Here are 8 crystals of space group P3 with their band gap and formation energy, all calculated with PBEsol in GPAW.

| crystal | band gap (eV) | formation energy (eV/atom) |
|---|---|---|
| HfSi2PbO8 | 1.9 | −2.282 |
| KNaTeO3 | 3.5 | −1.516 |
| GeSn3O8 | 2.2 | −1.377 |
| Na2PF | 0.0 | −1.199 |
| Ti3Ir3SiGe2 | 0.0 | −0.819 |
| Ca3Ag3As2P | 0.0 | −0.796 |
| MgZnCdHgS4 | 1.1 | −0.754 |
| Hf4Ta5MoSi6 | 0.0 | −0.639 |

On the whole, the formation energy falls as the band gap rises: where the band gap is larger, the formation energy tends to be lower. Against this tendency, MgZnCdHgS4 has a larger band gap than Na2PF (1.1 eV against 0.0 eV) and yet a higher formation energy (−0.754 eV/atom against −1.199 eV/atom).